The outward shift of the neighbours and density of states near the Fermi level of point defects in crystals that contain calcium

The values in the table below are the outward shift of the neighbours and density of states near the Fermi level of 6 point defects in crystals that contain calcium, calculated with PBE using GPAW.

\begin{tabular}{lrrrr}
\hline
crystal & crystal structure & defect & mean outward shift of neighbours (Å) & DOS within 0.4 eV of the Fermi level (states/eV per atom) \\
\hline
CaRu2Ge2 & I4/mmm & Ca-on-Ru antisite, cell of 25 atoms & 0.25 & 0.58 \\
CaGa2 & P6\_3/mmc & Ga vacancy, cell of 23 atoms & -0.05 & 0.31 \\
Ca2Si3C & R32 & Ca vacancy (next to 4 C, 6 Ca and 10 Si), cell of 23 atoms & -0.03 & 0.30 \\
CaZn2Si2 & Imm2 & Si vacancy (4-fold site), cell of 24 atoms & 0.01 & 0.29 \\
CaBe2Ge2 & P4/nmm & Be-on-Ge antisite (4-fold site), cell of 30 atoms & -0.06 & 0.18 \\
Ca2SnPCl3 & P4/mmm & Cl vacancy (next to 2 Ca and 2 Sn), cell of 27 atoms & -0.33 & 0.12 \\
\hline
\end{tabular}

The highest density of states near the Fermi level belongs to the Ca-on-Ru antisite in CaRu2Ge2 and the lowest density of states near the Fermi level belongs to the Cl vacancy in Ca2SnPCl3, with values of 0.58 states/eV per atom and 0.12 states/eV per atom. The outward shift of the neighbours follows the density of states near the Fermi level fairly well, in the sense that crystals whose density of states near the Fermi level is higher mostly have a larger outward shift of the neighbours too. The Ga vacancy in CaGa2 and the Si vacancy in CaZn2Si2 go against the trend. With a density of states near the Fermi level of 0.31 states/eV per atom, the Ga vacancy in CaGa2 lies above the Si vacancy in CaZn2Si2 at 0.29 states/eV per atom, while its outward shift of the neighbours is smaller, at −0.05 Å against 0.01 Å.